The table lists the density and longitudinal speed of sound of 9 crystals that contain lanthanum, calculated with PET-OMat-S in UPET.

| crystal | structure | density (g/cm³) | longitudinal speed of sound (km/s) |
|---|---|---|---|
| LaCoNiGe2 | P4/nmm | 7.661 | 4.5 |
| LaCe2Ir9 | R3m | 16.235 | 4.1 |
| La2ScTiO6 | Pm | 4.886 | 5.5 |
| LaFePdGe2 | F222 | 7.778 | 4.2 |
| LaZrHf2 | Pmm2 | 9.595 | 3.4 |
| LaAlRu | Imma | 7.318 | 4.4 |
| La2Ni4SiGe3 | Amm2 | 7.310 | 4.7 |
| La6In2CN | Fm-3m | 6.449 | 4.2 |
| Ac3La | Cu3Au type | 7.925 | 2.1 |

Where the longitudinal speed of sound is higher, the density is usually lower. One exception is LaCoNiGe2 compared with La6In2CN: a higher longitudinal speed of sound (4.5 km/s against 4.2 km/s), but a higher density (7.661 g/cm³ against 6.449 g/cm³).